**Computed density and volume per atom of crystals of two elements**

For 8 crystals of two elements, density and volume per atom were computed with vdW-DF, using VASP 6.6.1, and are collected below. For reference, the mean atomic mass is read off the formula rather than calculated.

| crystal | structure | density (g/cm³) | mean atomic mass (u) | volume per atom (Å³) |
|---|---|---|---|---|
| NiO | rock salt | 6.32 | 37.35 | 9.82 |
| ScS | rock salt | 3.45 | 38.51 | 18.55 |
| BaO2 | I4/mmm | 5.17 | 56.44 | 18.11 |
| HfC | rock salt | 12.25 | 95.25 | 12.91 |
| PbS | rock salt | 6.97 | 119.63 | 28.50 |
| HgSe | zinc blende | 7.07 | 139.78 | 32.83 |
| PbSe | rock salt | 7.49 | 143.09 | 31.71 |
| PbTe | rock salt | 7.41 | 167.40 | 37.53 |

Looking down the volume per atom column, the values run from 9.82 Å³ for NiO to 37.53 Å³ for PbTe. Set side by side, volume per atom and mean atomic mass mostly move in the same direction, a larger volume per atom going with a higher mean atomic mass. An exception is ScS against HfC. Its volume per atom is larger (18.55 Å³ against 12.91 Å³), yet its mean atomic mass is lower (38.51 u against 95.25 u). As the varied element moves down its group (PbS 28.50 Å³, PbSe 31.71 Å³, PbTe 37.53 Å³), the volume per atom grows at each step.